Below you find the mean nearest-neighbour distance, formation energy and density for 12 crystals of space group Pm that contain sulfur. The numbers are calculated values. We used LDA in SIESTA. No calculation is behind the mean atomic mass. You can read it off the formula.

```
crystal,mean nearest-neighbour distance (Å),formation energy (eV/atom),density (g/cm³),mean atomic mass (u)
Pt4TeSe6S,2.5061,-0.330,9.7,117.82
GaAgSeS,2.5297,-0.333,6.5,72.16
W3MoTe4S4,2.5352,-0.442,8.4,107.18
SnPb3S4,2.8899,-0.667,7.3,108.57
TaWTe2S2,2.5230,-0.678,8.7,114.02
TaPtSeS3,2.4135,-0.789,8.1,91.86
HfPtSe3S,2.4855,-0.875,8.5,107.09
HfSnSe2S2,2.5679,-0.970,6.2,86.54
NbMo3Se4S4,2.4407,-0.984,6.1,68.74
MgZnCd2S4,2.3815,-1.005,4.2,55.34
ZrTeS2,2.5137,-1.194,5.3,70.74
ZrSi4Sn3S2O14,1.7388,-2.310,4.8,35.33
```

In most cases a higher formation energy goes with a higher mean atomic mass. GaAgSeS and TaWTe2S2 break the pattern. GaAgSeS has the higher formation energy, at −0.333 eV/atom against −0.678 eV/atom. Its mean atomic mass, 72.16 u, is lower than the 114.02 u of TaWTe2S2.

Keep in mind that LDA tends to give slightly too small volumes. That makes the densities slightly too high.